Table of density and volume per atom, calculated with mBEEF in VASP, covering 8 crystals of two elements. Unlike the other columns, the mean atomic mass follows from the formula alone.

```json
[
  {"crystal": "Nb5Si3 (P6_3/mcm)", "density (g/cm³)": 7.2, "volume per atom (Å³)": 15.918, "mean atomic mass (u)": 68.6},
  {"crystal": "SnTe (R3m)", "density (g/cm³)": 6.5, "volume per atom (Å³)": 31.479, "mean atomic mass (u)": 123.2},
  {"crystal": "GaSb (zinc blende)", "density (g/cm³)": 5.4, "volume per atom (Å³)": 29.224, "mean atomic mass (u)": 95.7},
  {"crystal": "MgSe (P4_2/mnm)", "density (g/cm³)": 3.1, "volume per atom (Å³)": 27.279, "mean atomic mass (u)": 51.6},
  {"crystal": "GeTe (R3m)", "density (g/cm³)": 6.2, "volume per atom (Å³)": 26.757, "mean atomic mass (u)": 100.1},
  {"crystal": "MoN2 (P6_3/mmc)", "density (g/cm³)": 7.3, "volume per atom (Å³)": 9.384, "mean atomic mass (u)": 41.3},
  {"crystal": "Nb2C (CdI2 type)", "density (g/cm³)": 7.9, "volume per atom (Å³)": 13.861, "mean atomic mass (u)": 65.9},
  {"crystal": "CaPb3 (Cu3Au type)", "density (g/cm³)": 9.3, "volume per atom (Å³)": 29.554, "mean atomic mass (u)": 165.4}
]
```

Most crystals with a larger volume per atom have a higher mean atomic mass too, but the trend is not strict. Against the trend, MgSe has a mean atomic mass of 51.6 u, lower than the 68.6 u of Nb5Si3, even though its volume per atom of 27.279 Å³ is larger than the 15.918 Å³ of Nb5Si3.